Effective hole mass and band gap for a set of crystals of space group P-3m1 that contain oxygen: calculated values

The table below lists the effective hole mass and band gap of 6 crystals of space group P-3m1 that contain oxygen, calculated with LDA in FLEUR MaX-R8.1. The atomic positions and cell parameters were fixed at the result of a preceding relaxation with r2SCAN. Mean atomic masses are included for reference. They follow from the formula and are not outputs of the calculations.

```
crystal    mean atomic mass (u)  hole mass (mₑ)  band gap (eV)
Mg4ZnCdO6                  30.9             1.2          2.235
Mg4ZnSnO6                  31.4             1.6          0.598
LaSc2AlO6                  35.2             1.3          2.971
Mg4ZnHgO6                  38.3             1.1          1.190
La2YAl3O9                  39.4             0.8          3.170
LaLuSc2O6                  50.0             1.9          3.000
```

At the two ends of the range in band gap are Mg4ZnSnO6, with 0.598 eV, and La2YAl3O9, with 3.170 eV. In general, the mean atomic mass is higher where the band gap is larger, with some exceptions.

The tendency does not hold for Mg4ZnCdO6 and Mg4ZnSnO6: with 2.235 eV the band gap of Mg4ZnCdO6 is larger than the 0.598 eV of Mg4ZnSnO6, while the mean atomic mass of Mg4ZnCdO6, 30.9 u, is lower than that of Mg4ZnSnO6, 31.4 u. The mean band gap is 3.047 eV for the 3 crystals that contain lanthanum and 1.341 eV for all other crystals in the table. For LaSc2AlO6 and LaLuSc2O6, the band gap values of 2.971 eV and 3.000 eV are nearly equal, whereas the mean atomic mass values of 35.2 u and 50.0 u are not.